# Worked example: change in volume per atom, substitution energy and distance to the site's neighbours of hafnium-doped crystals that contain molybdenum

For this exercise we calculated the change in volume per atom, substitution energy and distance to the site's neighbours of 7 hafnium-doped crystals that contain molybdenum with PET-MAD-S 1.6, using UPET, and collected the results in the table.

```json
[
  {"crystal": "MoP", "crystal structure": "WC type", "defect": "Hf-doped, cell of 36 atoms", "change in volume (%)": 0.99, "substitution energy (eV)": -0.86, "mean distance to neighbours (Å)": 2.511},
  {"crystal": "TiTaMo2", "crystal structure": "Heusler", "defect": "Hf-doped, cell of 32 atoms", "change in volume (%)": 0.79, "substitution energy (eV)": 0.19, "mean distance to neighbours (Å)": 2.816},
  {"crystal": "TiTa4Mo5", "crystal structure": "P4/mmm", "defect": "Hf-doped, cell of 40 atoms", "change in volume (%)": 0.67, "substitution energy (eV)": 0.16, "mean distance to neighbours (Å)": 2.819},
  {"crystal": "WMo2", "crystal structure": "CdI2 type", "defect": "Hf-doped, cell of 27 atoms", "change in volume (%)": 0.61, "substitution energy (eV)": -0.42, "mean distance to neighbours (Å)": 2.795},
  {"crystal": "Ta2NbWMo2", "crystal structure": "Cmm2", "defect": "Hf-doped, cell of 24 atoms", "change in volume (%)": 0.60, "substitution energy (eV)": 0.18, "mean distance to neighbours (Å)": 2.825},
  {"crystal": "NbMoN2", "crystal structure": "P6_3/mmc", "defect": "Hf-doped, cell of 32 atoms", "change in volume (%)": 0.57, "substitution energy (eV)": -0.87, "mean distance to neighbours (Å)": 2.297},
  {"crystal": "TaMo", "crystal structure": "CsCl type", "defect": "Hf-doped, cell of 32 atoms", "change in volume (%)": 0.54, "substitution energy (eV)": 0.33, "mean distance to neighbours (Å)": 2.831}
]
```

No crystal in the table exceeds Hf-doped TaMo in substitution energy (0.33 eV), and none falls below Hf-doped NbMoN2 (-0.87 eV). Crystals with a higher substitution energy mostly have a larger distance to the site's neighbours as well, although this is a tendency rather than a strict rule. Compare Hf-doped TiTaMo2 with Hf-doped TiTa4Mo5. Although Hf-doped TiTaMo2 has the higher substitution energy of the two (0.19 eV against 0.16 eV), its distance to the site's neighbours of 2.816 Å is smaller than the 2.819 Å of Hf-doped TiTa4Mo5. Averaged over the 4 crystals that contain tantalum, the substitution energy is 0.21 eV. For the remaining crystals the average is -0.72 eV.

Each defect is neutral, and its energy is taken with the pure elements as the source and sink of atoms.